The density, formation energy and volume per atom of crystals that contain niobium

This table holds calculated density, formation energy and volume per atom for 13 crystals that contain niobium. The method is PBEsol, and the program is the unnamed code. The mean atomic mass is not a calculated result. It follows directly from the formula.

```json
[
  {"crystal": "NbIn (I4_1/amd)", "mean atomic mass (u)": 103.9, "density (g/cm³)": 9.03, "formation energy (eV/atom)": 0.075, "volume per atom (Å³)": 19.11},
  {"crystal": "Nb3In (Pm-3n)", "mean atomic mass (u)": 98.4, "density (g/cm³)": 8.97, "formation energy (eV/atom)": -0.012, "volume per atom (Å³)": 18.22},
  {"crystal": "TaNb (R-3m)", "mean atomic mass (u)": 136.9, "density (g/cm³)": 12.54, "formation energy (eV/atom)": 0.125, "volume per atom (Å³)": 18.14},
  {"crystal": "Nb2Au3 (I4/mmm)", "mean atomic mass (u)": 155.3, "density (g/cm³)": 15.20, "formation energy (eV/atom)": -0.166, "volume per atom (Å³)": 16.97},
  {"crystal": "NbAl2 (P6_222)", "mean atomic mass (u)": 49.0, "density (g/cm³)": 4.90, "formation energy (eV/atom)": -0.118, "volume per atom (Å³)": 16.60},
  {"crystal": "NbW2Ge6 (C222)", "mean atomic mass (u)": 99.6, "density (g/cm³)": 10.87, "formation energy (eV/atom)": -0.123, "volume per atom (Å³)": 15.22},
  {"crystal": "NbCrMo (Imma)", "mean atomic mass (u)": 80.3, "density (g/cm³)": 8.80, "formation energy (eV/atom)": 0.065, "volume per atom (Å³)": 15.15},
  {"crystal": "Ba2Sr2HfTi2NbO12 (P-4m2)", "mean atomic mass (u)": 50.5, "density (g/cm³)": 6.46, "formation energy (eV/atom)": -3.202, "volume per atom (Å³)": 12.97},
  {"crystal": "NbGaPb2O6 (Amm2)", "mean atomic mass (u)": 67.3, "density (g/cm³)": 8.80, "formation energy (eV/atom)": -1.915, "volume per atom (Å³)": 12.70},
  {"crystal": "NbCo6Ge6 (P6/mmm)", "mean atomic mass (u)": 67.9, "density (g/cm³)": 9.00, "formation energy (eV/atom)": -0.329, "volume per atom (Å³)": 12.52},
  {"crystal": "HfTa2Nb2C5 (P-1)", "mean atomic mass (u)": 78.6, "density (g/cm³)": 11.66, "formation energy (eV/atom)": -0.743, "volume per atom (Å³)": 11.20},
  {"crystal": "TiNb2CN2 (Pm)", "mean atomic mass (u)": 45.6, "density (g/cm³)": 6.82, "formation energy (eV/atom)": -0.981, "volume per atom (Å³)": 11.11},
  {"crystal": "TaNbCN (I-4m2)", "mean atomic mass (u)": 75.0, "density (g/cm³)": 11.60, "formation energy (eV/atom)": -0.902, "volume per atom (Å³)": 10.73}
]
```

For Nb2Au3 the density is 15.20 g/cm³. No crystal in the table goes above that. For NbAl2 it is 4.90 g/cm³, and none goes below. The density and the mean atomic mass tend to rise together in this table. A crystal with a higher density will most often have a higher mean atomic mass. A few may break the pattern. Here is a case that breaks the rule. HfTa2Nb2C5 has a density of 11.66 g/cm³, NbIn one of 9.03 g/cm³. So the density is higher for HfTa2Nb2C5. Its mean atomic mass is 78.6 u, though, and that is lower than 103.9 u for NbIn. Why is NbIn the less dense one? Its atoms are heavier, so mass does not explain it. The volume does. Each atom of NbIn occupies 19.11 Å³, against 11.20 Å³ in HfTa2Nb2C5. Split the table in two. The 3 crystals that contain tantalum have a mean density of 11.93 g/cm³. The others have a mean of 8.88 g/cm³.